Maximum atomic spin moment and mean nearest-neighbour distance of crystals of space group P-62m: calculated values

This table contains 18 crystals of space group P-62m. Their maximum atomic spin moment and mean nearest-neighbour distance were computed in Quantum ESPRESSO with PBE.

```
crystal,max. spin moment of an atom (μB),mean nearest-neighbour distance (Å)
PdRuSi,0.2,2.425
CuPd2Rh3,0.5,2.691
NbMnSi,0.8,2.461
TiFeAs,1.4,2.477
FeNiP,1.4,2.233
Co9Rh2Ir,1.9,2.503
CrFeCo2P2,1.9,2.226
FeCuP,2.0,2.303
MnNiP,2.3,2.260
CrFePt2P2,2.4,2.325
FePtP,2.5,2.316
MnCuP,2.6,2.332
MnCoP,2.7,2.274
FePtSb,2.7,2.682
FePtAs,2.7,2.509
FePdAs,2.8,2.517
MnAuP,3.7,2.468
MnPdAs,3.8,2.576
```

No consistent trend of the maximum atomic spin moment with the mean nearest-neighbour distance could be identified in the table. The mean nearest-neighbour distance is seen to rise at every step of the series FePtP 2.316 Å, FePtAs 2.509 Å, FePtSb 2.682 Å, in which a single element is replaced by the next one down its group. For NbMnSi and MnAuP, the mean nearest-neighbour distances of 2.461 Å and 2.468 Å are close, whereas the maximum atomic spin moments, 0.8 μB and 3.7 μB, are not. The mean nearest-neighbour distance ranges from 2.226 Å for CrFeCo2P2 to 2.691 Å for CuPd2Rh3.